For 15 crystals of space group R3m, the densities were calculated with vdW-DF-cx using SIESTA. The values are given below. The column with the mean atomic mass is derived from the formula, not from the calculated results.

| crystal | density (g/cm³) | mean atomic mass (u) |
|---|---|---|
| Bi3SbTe6 | 7.325 | 151 |
| SnBiSbTe4 | 6.846 | 137 |
| Ge2BiSbTe5 | 6.504 | 124 |
| GaInSbN | 5.997 | 80 |
| Ge2BiSbSe5 | 5.995 | 97 |
| Ga2In3Sb4As | 5.423 | 105 |
| InSe | 5.404 | 97 |
| In2SbP | 5.187 | 96 |
| Ge2BiSbS5 | 5.025 | 71 |
| InAlSb2 | 4.909 | 96 |
| GaAlSb2 | 4.706 | 85 |
| MgZnTeSe | 4.452 | 74 |
| ZrSiC2 | 4.432 | 36 |
| AlCuAsCl | 3.794 | 50 |
| NaAlBrN | 2.537 | 36 |

A higher density mostly goes together with a higher mean atomic mass in this table. Exceptions exist, such as GaInSbN compared with InSe. The density of GaInSbN (5.997 g/cm³) is higher than that of InSe (5.404 g/cm³), but its mean atomic mass (80 u) is lower than 97 u. For InSe, the mean atomic mass is higher than for GaInSbN, yet the density is lower. This follows from the volumes per atom, 29.776 Å³ for InSe against 22.172 Å³ for GaInSbN: density is mean atomic mass divided by volume per atom, and the volume ratio exceeds the mass ratio. The same is seen when Ge2BiSbS5 is compared with GaAlSb2. Although the density of Ge2BiSbS5 is higher (5.025 g/cm³ vs. 4.706 g/cm³), the mean atomic mass of Ge2BiSbS5 is lower, at 71 u compared with 85 u for GaAlSb2. GaAlSb2 is the less dense of the two even though its atoms are heavier. This is explained by the room they take up: the volume per atom is 30.010 Å³ for GaAlSb2 against 23.364 Å³ for Ge2BiSbS5. Since density is mean atomic mass divided by volume per atom, the larger volume more than offsets the heavier atoms. Of all entries, Bi3SbTe6 has the highest density, at 7.325 g/cm³, while NaAlBrN has the lowest density, at 2.537 g/cm³. When only the 4 crystals that contain aluminium are considered, the mean density is 3.986 g/cm³. The rest average 5.690 g/cm³. The series Ge2BiSbS5 5.025 g/cm³, Ge2BiSbSe5 5.995 g/cm³, Ge2BiSbTe5 6.504 g/cm³ differs only in one element, taken from successive rows of the same group. The density rises steadily along it.